We calculated the ionisation energy and layer spacing of 7 sheets that contain hafnium with PBE+D3(BJ), using VASP. The results are summarized in the table.

| crystal | form | ionisation energy (eV) | layer spacing (Å) |
|---|---|---|---|
| HfO2 | 3 layers | 7.844 | 4.68 |
| ZrHfO4 | 2 layers | 7.830 | 4.68 |
| HfSnS4 | 2 layers | 6.512 | 5.84 |
| ZrHf2S6 | 4 layers | 6.305 | 5.75 |
| Hf4TiS10 | 2 layers | 6.178 | 5.74 |
| Zr2HfSe6 | 2 layers | 5.472 | 6.07 |
| ZrHf2Se6 | 2 layers | 5.443 | 6.08 |

As a rule, the layer spacing is smaller where the ionisation energy is higher, though the trend is not strict. For HfSnS4 and Hf4TiS10, the relation is reversed. The ionisation energy of HfSnS4 is higher (6.512 eV against 6.178 eV), but its layer spacing is larger (5.84 Å against 5.74 Å).